## Calculated electron affinity and minimum direct gap of films that contain tellurium

Below are 8 films that contain tellurium with their electron affinity and minimum direct gap. I computed every value in VASP 6.6.1 at the PBEsol level.

```
crystal          crystal structure    film  electron affinity (eV)  minimum direct gap (eV)
CdPb3Te4(11-20)               R-3m   6.7 Å                    4.34                    0.382
ZnHg2Te2S(010)                Imm2   6.6 Å                    4.32                    0.541
Pb5TeSe4(11-20)               R-3m   8.7 Å                    3.82                    0.971
Zn5TeSeS3(010)                Imm2   7.9 Å                    3.66                    1.493
Zn3Te2S(11-20)                P3m1   8.3 Å                    3.58                    1.814
Cd5Te4Se(010)                  R3m   4.5 Å                    3.47                    1.958
CaTe(110)                rock salt  11.1 Å                    2.97                    1.223
Cs2Te(001)                    Pnma  11.4 Å                    1.29                    1.755
```

Crystals with a larger electron affinity mostly have a smaller minimum direct gap. Zn3Te2S(11-20) has a larger electron affinity than CaTe(110) (3.58 eV against 2.97 eV), yet its minimum direct gap is larger (1.814 eV against 1.223 eV). Cd5Te4Se(010) and Cs2Te(001) also go against the tendency. Cd5Te4Se(010) has the larger electron affinity (3.47 eV against 1.29 eV), yet its minimum direct gap of 1.958 eV is larger than that of Cs2Te(001), which is 1.755 eV. I find the largest minimum direct gap for Cd5Te4Se(010) (1.958 eV) and the smallest minimum direct gap for CdPb3Te4(11-20) (0.382 eV).